Crystals of space group I4mm that contain germanium and their formation energy and lattice parameter a

This table covers 6 crystals of space group I4mm that contain germanium. For each crystal it gives the formation energy and lattice parameter a. The values come from calculations with r2SCAN+rVV10 in the unnamed plane-wave code.

```
crystal    formation energy (eV/atom)  a (Å)
SrNiGe3                       -0.4912   4.35
SrPdGe3                       -0.5824   4.48
SrIrGe3                       -0.5870   4.46
SrRhGe3                       -0.6216   4.44
CdGePb2O4                     -1.0836   5.57
ZrTiGe2O6                     -2.3922   5.41
```

- No crystal in the table has a formation energy above that of SrNiGe3, which is -0.4912 eV/atom. No crystal has one below that of ZrTiGe2O6, which is -2.3922 eV/atom.
- Compare the lattice parameter a with the formation energy. Where the lattice parameter a is larger, the formation energy tends to be lower.
- An exception is SrPdGe3. Its lattice parameter a of 4.48 Å is larger than the 4.44 Å of SrRhGe3. Its formation energy of -0.5824 eV/atom is higher than the -0.6216 eV/atom of SrRhGe3.